The volumes per atom of selected crystals that contain nitrogen, as calculated

What follows is a table of volumes per atom for 11 crystals that contain nitrogen, computed with the unnamed plane-wave code at the PBE level. The mean atomic mass is included for reference and comes from the formula, not from the calculations.

```
crystal    structure  mean atomic mass (u)  volume per atom (Å³)
ZnSn2N2         Cmmm                  66.2                  24.9
MgSn2N2          R3m                  57.9                  20.9
Ge4N            P4mm                  60.9                  17.9
Ta5N           P-3m1                 153.1                  16.3
TiSb2N3         R-3m                  55.6                  14.4
Al3N            P3m1                  23.7                  14.3
Hf4N2O          R-3m                 108.3                  13.5
AlRuN           P3m1                  47.4                  12.1
LiTaBe2N3      P-6m2                  35.4                  10.8
AlN             Fdd2                  20.5                   9.8
B2N3O         P4/mmm                  13.3                   8.5
```

As a rule, though not without exceptions, the crystals whose mean atomic mass is higher are also those whose volume per atom is larger. One departure from this trend is Hf4N2O: its mean atomic mass of 108.3 u is higher than that of MgSn2N2 (57.9 u), yet its volume per atom, 13.5 Å³, is smaller than the 20.9 Å³ of MgSn2N2.